Maximum gap near the Fermi level and maximum atomic spin moment of point defects in crystals that contain bismuth: calculated values

The following table covers 17 point defects in crystals that contain bismuth. The maximum gap near the Fermi level and maximum atomic spin moment given there were calculated in the unnamed plane-wave code with PBEsol.

```
crystal	crystal structure	defect	max. gap near the Fermi level (eV)	max. spin moment of an atom (μB)
ScAlBi2O6	R3	Al vacancy, cell of 39 atoms	2.187	0.046
La2TiBiO6	R3	Sn-doped, cell of 40 atoms	1.552	0.106
BiFeO3	R3c	Ga-doped, cell of 40 atoms	0.821	3.606
AgMo2BiO8	I-4	Pb-doped, cell of 48 atoms	1.959	0.068
Bi2SeO2	I4/mmm	Li-doped, cell of 25 atoms	0.862	0.326
AlBiO3	R3c	Ti-doped, cell of 40 atoms	2.488	0.719
Ca2NbBiO6	Amm2	La-doped, cell of 40 atoms	1.412	0.072
ScFeBi2O6	R3	Fe-on-Bi antisite (site 2 of 2), cell of 30 atoms	0.433	3.731
SrBiClO2	Cmcm	25% Se	2.706	0.358
Bi2O3	P31c	Ge-doped, cell of 40 atoms	0.413	0.133
Li7BiO6	R3	F-doped, cell of 28 atoms	1.919	0.159
InBiO3	R3c	Ti-doped, cell of 40 atoms	2.576	0.545
BiVO4	I4_1/a	close pair of Cl dopants, cell of 24 atoms	1.855	1.023
KBiS2	R-3m	Bi-on-S antisite, cell of 28 atoms	0.893	0.207
Li3BiS3	R3c	25% Pb	2.152	0.101
NbIr2BiS8	–	Ir vacancy (site 2 of 2), sheet, cell of 35 atoms	0.253	0.090
Bi2SiO5	Cmc2_1	Ge-doped, cell of 32 atoms	2.615	0.179
```

As far as this table shows, the maximum gap near the Fermi level gives no clear indication of the maximum atomic spin moment. Of the crystals in the table, the Fe-on-Bi antisite in ScFeBi2O6 has the largest maximum atomic spin moment, at 3.731 μB, and the Al vacancy in ScAlBi2O6 has the smallest maximum atomic spin moment, at 0.046 μB.